Computed ionisation energy, surface energy and minimum direct gap of films that contain antimony

In GPAW 26.7.0, we ran PBE calculations on 10 films that contain antimony. The table holds the resulting ionisation energy, surface energy and minimum direct gap.

```
crystal           crystal structure   film  ionisation energy (eV)  surface energy (J/m²)  minimum direct gap (eV)
Ga3Sb2As(100)                  Imm2  8.6 Å                   4.691                  0.457                    0.960
BaCd2BiSb(11-20)               P3m1  7.4 Å                   3.672                  0.368                    0.262
BiSbTe2S(010)                  C2/m  8.4 Å                   4.978                  0.178                    1.017
Al3SbAs2(100)                 I-4m2  8.3 Å                   4.977                  0.615                    1.244
AlIn2SbAs2(100)                Imm2  6.5 Å                   4.868                  0.491                    0.717
CaGa2Sb2(11-20)                R-3m  8.7 Å                   3.935                  0.553                    0.245
In3Sb2P(100)                  I-4m2  4.5 Å                   4.739                  0.323                    0.725
In2Sb2Te5Se(010)                 Cm  8.5 Å                   5.202                  0.102                    1.246
Ge2Sb2Te5(010)                   Cm  6.1 Å                   4.546                  0.078                    0.763
Ga3Sb2P(100)                  I-4m2  8.5 Å                   4.439                  0.494                    0.408
```

The ionisation energy ranges from 3.672 eV for BaCd2BiSb(11-20) to 5.202 eV for In2Sb2Te5Se(010). If you compare the minimum direct gap and the ionisation energy column, you will see that a larger minimum direct gap mostly goes with a higher ionisation energy.

One exception is Ga3Sb2As(100), whose minimum direct gap of 0.960 eV is larger than the 0.717 eV of AlIn2SbAs2(100), whilst its ionisation energy, 4.691 eV, is lower than 4.868 eV. Averaged over the 3 crystals that contain indium, the ionisation energy comes to 4.936 eV. The other crystals average 4.463 eV.